### Computed minimum direct gap and effective hole mass across crystals of three elements

We report here the minimum direct gap and effective hole mass of 8 crystals of three elements. Each value comes from a revPBE calculation run in Quantum ESPRESSO 7.5. The crystal structures used here had been relaxed beforehand with PBEsol.

```
crystal,structure,minimum direct gap (eV),hole mass (mₑ)
BaPS3,P2_1/c,3.198,1.4
SiGe5N8,R-3m,2.324,0.8
HfSiC2,P3m1,0.998,0.9
B6PN5,R3,4.037,1.4
Pb6TeSe5,P-6m2,0.893,0.3
Ga5InN6,Cm,1.363,0.4
Tl2SnSe3,P-1,0.812,0.4
BeHgS2,P3m1,0.915,0.4
```

When the crystals are compared pairwise, the one with the larger effective hole mass mostly has the larger minimum direct gap too. Against this trend, HfSiC2 has a larger effective hole mass than SiGe5N8 (0.9 mₑ versus 0.8 mₑ), and still the minimum direct gap of HfSiC2 is smaller: 0.998 eV against 2.324 eV.